## Exercise on crystals that contain indium: mean nearest-neighbour distance, minimum direct gap and formation energy

The table below lists the mean nearest-neighbour distance, minimum direct gap and formation energy of 10 crystals that contain indium, all calculated with LDA in CP2K.

| crystal | mean nearest-neighbour distance (Å) | minimum direct gap (eV) | formation energy (eV/atom) |
|---|---|---|---|
| YGa2InO6 (R3) | 2.025 | 2.68 | -2.4165 |
| InBi3Se3S3 (R3m) | 2.770 | 0.27 | -0.4014 |
| In5AsP4 (Imm2) | 2.536 | 0.28 | -0.2158 |
| La2Sc2InN5 (C2/m) | 2.295 | 0.78 | -1.4582 |
| Al2InAsP2 (P3m1) | 2.411 | 1.09 | -0.4282 |
| Y2InN3 (I4/mmm) | 2.342 | 0.60 | -1.4419 |
| YSc2In2N5 (R3m) | 2.270 | 1.63 | -1.3658 |
| YSc6InN8 (C2/m) | 2.210 | 0.25 | -2.0310 |
| InBiTeSe2 (R3m) | 2.857 | 0.40 | -0.3265 |
| ScIn2BN4 (P3m1) | 1.909 | 0.84 | -0.4980 |

Of the crystals in the table, In5AsP4 has the highest formation energy, -0.2158 eV/atom, and YGa2InO6 has the lowest, -2.4165 eV/atom. Crystals with a larger mean nearest-neighbour distance mostly have a higher formation energy as well, although this is a tendency rather than a strict rule. Compare La2Sc2InN5 with ScIn2BN4. Although La2Sc2InN5 has the larger mean nearest-neighbour distance of the two (2.295 Å against 1.909 Å), its formation energy of -1.4582 eV/atom is lower than the -0.4980 eV/atom of ScIn2BN4. Among the crystals that contain yttrium, 4 in number, the formation energy averages -1.8138 eV/atom. The other crystals average -0.5547 eV/atom.